The band gap, surface energy, electron affinity and ionisation energy of 6 films that contain nitrogen are shown below. They were computed with ABINIT 10.8.3 at the PBEsol level.

\begin{tabular}{lrrrrrr}
\hline
crystal & crystal structure & film & band gap (eV) & surface energy (J/m²) & electron affinity (eV) & ionisation energy (eV) \\
\hline
LiSi2N3(110) & Cmc2\_1 & 13.8 Å & 3.72 & 1.812 & 1.897 & 5.62 \\
Ge2SiN4(010) & P2\_1/m & 4.6 Å & 0.53 & 2.480 & 5.525 & 6.06 \\
InAlN2(11-20) & P3m1 & 5.0 Å & 0.70 & 1.657 & 4.538 & 5.24 \\
AlBN2(010) & Cm & 8.2 Å & 2.04 & 1.543 & 2.779 & 4.82 \\
AlN(001) & rock salt & 16.2 Å & 3.42 & 1.584 & 1.381 & 4.81 \\
YSc2In2N5(010) & Immm & 7.0 Å & 1.31 & 1.045 & 2.618 & 3.93 \\
\hline
\end{tabular}

The band gap ranges from 0.53 eV for Ge2SiN4(010) to 3.72 eV for LiSi2N3(110). The electron affinity and the band gap tend to move in opposite directions. A larger electron affinity usually goes with a smaller band gap. LiSi2N3(110) goes against this tendency when set beside AlN(001). Its electron affinity is larger (1.897 eV against 1.381 eV). Its band gap is larger (3.72 eV against 3.42 eV).